For 10 crystals that contain antimony, the formation energy, minimum direct gap, volume per atom and density were computed with Quantum ESPRESSO using PBEsol. The values are collected in the table below.

| crystal | formation energy (eV/atom) | minimum direct gap (eV) | volume per atom (Å³) | density (g/cm³) |
|---|---|---|---|---|
| KZnSb (P6_3mc) | -0.2705 | 0.31 | 34.002 | 3.68 |
| Rb2CuSbBr6 (P-3m1) | -1.1224 | 1.49 | 31.181 | 4.45 |
| CaAlSbS (R3m) | -0.9672 | 1.59 | 29.887 | 3.07 |
| Mg2SbBr (P-6m2) | -0.6912 | 0.20 | 29.475 | 3.52 |
| Al3Sb2P (Imm2) | -0.2412 | 0.80 | 25.853 | 3.81 |
| Al2BSbAs2 (Imm2) | -0.0975 | 1.33 | 21.234 | 4.38 |
| InSbOF5 (C2/m) | -2.0910 | 1.05 | 15.847 | 4.55 |
| Na3SbO4 (P-43n) | -1.5455 | 2.34 | 15.136 | 3.49 |
| SrTaSbO6 (F-43m) | -2.4166 | 2.96 | 13.567 | 6.61 |
| CaTaSbO6 (F-43m) | -2.3626 | 3.18 | 13.351 | 6.06 |

No crystal in the table exceeds KZnSb in volume per atom (34.002 Å³), and none falls below CaTaSbO6 (13.351 Å³). Crystals with a larger minimum direct gap tend to have a smaller volume per atom. A comparison of Rb2CuSbBr6 with Al3Sb2P runs the other way. With 1.49 eV against 0.80 eV, the minimum direct gap of Rb2CuSbBr6 is larger, while its volume per atom, 31.181 Å³ against 25.853 Å³, is larger. Of the crystals listed, 4 contain oxygen. Their mean volume per atom is 14.475 Å³, against 28.605 Å³ for the remainder.